### Calculated substitution energy, distance to the site's neighbours and change in volume per atom of point defects in crystals that contain gallium

The table lists the substitution energy, distance to the site's neighbours and change in volume per atom of 8 point defects in crystals that contain gallium, calculated with PET-OMat-S+D3(BJ) in UPET 0.3.1.

```
crystal,crystal structure,defect,substitution energy (eV),mean distance to neighbours (Å),change in volume (%)
AlGa4As5,I-4,"Be-doped, cell of 40 atoms",0.59,2.2609,-1.64
Ga2SeS,P-6m2,"Si-doped, cell of 32 atoms",0.93,2.3758,-0.82
Ga2S3,Cc,"Ge-doped, cell of 30 atoms",1.48,2.2696,-0.46
GaInSe2,P3m1,"Zn-doped, cell of 32 atoms",0.43,2.5242,-0.40
Ga6SbAs5,R3,"Al-doped, cell of 24 atoms",-0.23,2.4870,-0.13
Ga2In2TeSe3,P3m1,"Si-doped, cell of 32 atoms",1.33,2.4557,0.15
K3GaO3,C2/m,"Sr-doped, cell of 28 atoms",-0.55,2.6291,0.66
KGaF4,I-4m2,"In-doped, cell of 30 atoms",0.94,2.0141,1.96
```

The highest substitution energy in the table belongs to Ge-doped Ga2S3, the lowest substitution energy to Sr-doped K3GaO3. The substitution energy and the distance to the site's neighbours mostly move in opposite directions: crystals with a higher substitution energy usually show a smaller distance to the site's neighbours. Si-doped Ga2In2TeSe3 and Be-doped AlGa4As5 go against this tendency: Si-doped Ga2In2TeSe3 has the higher substitution energy of the two (1.33 eV against 0.59 eV), yet its distance to the site's neighbours, 2.4557 Å, is larger than that of Be-doped AlGa4As5, 2.2609 Å.

The defects carry no charge, and atoms removed or added are exchanged with the pure elements.